# Crystals of three elements: computed mean nearest-neighbour distance and maximum atomic spin moment

Calculations with LDA in GPAW 26.7.0 were carried out for 12 crystals of three elements, and the resulting mean nearest-neighbour distance and maximum atomic spin moment are collected in the table.

```
crystal                    mean nearest-neighbour distance (Å)  max. spin moment of an atom (μB)
Al2CoO4 (spinel)                                          1.91                             2.372
ZnCoO2 (P-6m2)                                            1.91                             2.396
YMnO3 (P6_3/mmc)                                          1.95                             3.417
Fe2CO (R-3m)                                              1.96                             1.777
Mg2CuO3 (P-3m1)                                           2.07                             0.608
MnFe3B2 (Fmm2)                                            2.08                             0.899
CsMnF3 (cubic perovskite)                                 2.29                             4.434
Mn4Ni3Pd (Im-3m)                                          2.48                             3.022
MnPdGe (P-62m)                                            2.51                             3.078
Mn4Zn3Pd (Im-3m)                                          2.54                             2.944
VRuGe2 (Heusler)                                          2.60                             1.723
TiBrCl (P4/nmm)                                           2.69                             1.383
```

Of all entries, CsMnF3 has the largest maximum atomic spin moment, at 4.434 μB, while Mg2CuO3 has the smallest maximum atomic spin moment, at 0.608 μB. No clear relation between maximum atomic spin moment and mean nearest-neighbour distance is seen in this table. Of the crystals listed, 6 contain manganese. Their mean maximum atomic spin moment is 2.966 μB, against 1.710 μB for the remainder.